### Maximum gap near the Fermi level, maximum shift of a host atom, outward shift of the neighbours and maximum atomic spin moment of magnesium vacancies

Below are 12 magnesium vacancies. For each, maximum gap near the Fermi level, maximum shift of a host atom, outward shift of the neighbours and maximum atomic spin moment were calculated with PBE, using VASP.

| crystal | crystal structure | defect | max. gap near the Fermi level (eV) | max. shift of a host atom (Å) | mean outward shift of neighbours (Å) | max. spin moment of an atom (μB) |
|---|---|---|---|---|---|---|
| RbMgF3 | cubic perovskite | Mg vacancy, cell of 34 atoms | 7.231 | 0.259 | 0.26 | 0.2 |
| MgF2 | rutile | Mg vacancy, +1.5% biaxial strain in the (001) plane, cell of 23 atoms | 7.103 | 0.197 | 0.18 | 0.3 |
| ScAlMgO4 | R3m | Mg vacancy, +0.5% biaxial strain in the (0001) plane, cell of 27 atoms | 3.996 | 0.164 | 0.15 | 0.3 |
| Mg4SiGeO8 | P3m1 | Mg vacancy (site 2 of 2), cell of 27 atoms | 3.555 | 0.084 | 0.08 | 0.3 |
| MgO | P6_3/mmc | Mg vacancy, cell of 31 atoms | 3.426 | 0.153 | 0.12 | 0.3 |
| Mg2SiGeO6 | Cm | Mg vacancy (6-fold site), cell of 29 atoms | 2.880 | 0.193 | 0.02 | 0.5 |
| Mg5CdO6 | C2/m | Mg vacancy (site 2 of 3), cell of 35 atoms | 2.834 | 0.245 | 0.17 | 0.2 |
| MgZnO2 | P3m1 | Mg vacancy, −1% biaxial strain in the (0001) plane, cell of 35 atoms | 1.840 | 0.261 | 0.22 | 0.3 |
| Mg2CdO3 | I-4m2 | Mg vacancy, cell of 29 atoms | 1.450 | 0.371 | 0.36 | 0.4 |
| Mg3Zn2CdO6 | Pm | Mg vacancy (site 1 of 3), cell of 23 atoms | 1.316 | 0.330 | 0.25 | 0.4 |
| MgZn2O3 | P3m1 | Mg vacancy, +0.75% biaxial strain in the (0001) plane, cell of 23 atoms | 1.285 | 0.247 | 0.23 | 0.4 |
| MgTi2MnO6 | R3 | Mg vacancy, cell of 39 atoms | 0.779 | 0.214 | 0.17 | 4.3 |

A larger maximum shift of a host atom mostly goes with a larger outward shift of the neighbours. Compare the Mg vacancy in Mg2SiGeO6 and the Mg vacancy in MgO. For the Mg vacancy in Mg2SiGeO6, the maximum shift of a host atom is 0.193 Å, for the Mg vacancy in MgO it is 0.153 Å. So the maximum shift of a host atom of the Mg vacancy in Mg2SiGeO6 is larger. But the outward shift of the neighbours of the Mg vacancy in Mg2SiGeO6, 0.02 Å, is smaller than that of the Mg vacancy in MgO, 0.12 Å. The outward shift of the neighbours is largest for the Mg vacancy in Mg2CdO3 (0.36 Å) and smallest for the Mg vacancy in Mg2SiGeO6 (0.02 Å). Of the crystals in the table, 3 contain cadmium. Mean outward shift of the neighbours of this group: 0.26 Å. Mean outward shift of the neighbours of the others: 0.16 Å.